**Results for crystals that contain oxygen: band gaps**

For 9 crystals that contain oxygen, the table gives the band gaps as calculated with optB88-vdW in SIESTA 5.4.2. The crystal structures had been relaxed beforehand with r2SCAN+D3(BJ). The column of mean atomic mass is derived from the formula rather than calculated.

| crystal | structure | mean atomic mass (u) | band gap (eV) |
|---|---|---|---|
| H10C14SNO | P2_1/c | 9 | 1.176 |
| AsPO4 | Pnma | 28 | 4.780 |
| Ca2FeClO3 | P4/nmm | 31 | 0.000 |
| CuGeO3 | Pmma | 37 | 0.000 |
| ZrMo2O8 | C2/m | 37 | 2.848 |
| ZrHfMo4O16 | C2/m | 41 | 2.907 |
| Sr2FeClO3 | P4/nmm | 45 | 0.000 |
| HfMo2O8 | C2/m | 45 | 2.987 |
| Cd2FeClO3 | P4/nmm | 52 | 0.000 |

The 3 crystals that contain chlorine have a mean band gap of 0.000 eV, the others one of 2.450 eV. In this table, the mean atomic mass and the band gap show no clear connection.

Such calculations leave open whether each crystal here can actually be made, and a few are known only on paper.